# Computed Fermi velocity and density of states near the Fermi level, crystals of space group R-3m

I used GPAW 26.7.0 with PBE to calculate the Fermi velocity and density of states near the Fermi level of the 8 crystals of space group R-3m in this table. The mean atomic mass in the table is not a calculated result. It follows from the formula.

```
crystal	mean Fermi velocity (×10⁵ m/s)	mean atomic mass (u)	DOS within 0.2 eV of the Fermi level (states/eV per atom)
BiTe	11.20	168.29	0.671
AgSbTe2	6.30	121.21	0.234
LuTaS2	4.72	105.01	0.710
TaMoC2	5.60	75.23	0.454
NbMn	4.50	73.92	0.989
Zr2Si	2.80	70.18	0.429
Mo2N	3.93	68.64	0.590
GaInP2	6.86	61.62	0.553
```

Of all entries, NbMn comes out with the highest density of states near the Fermi level (0.989 states/eV per atom). The lowest density of states near the Fermi level is that of AgSbTe2, at 0.234 states/eV per atom. In this set, knowing the density of states near the Fermi level of a crystal tells me little about its mean atomic mass.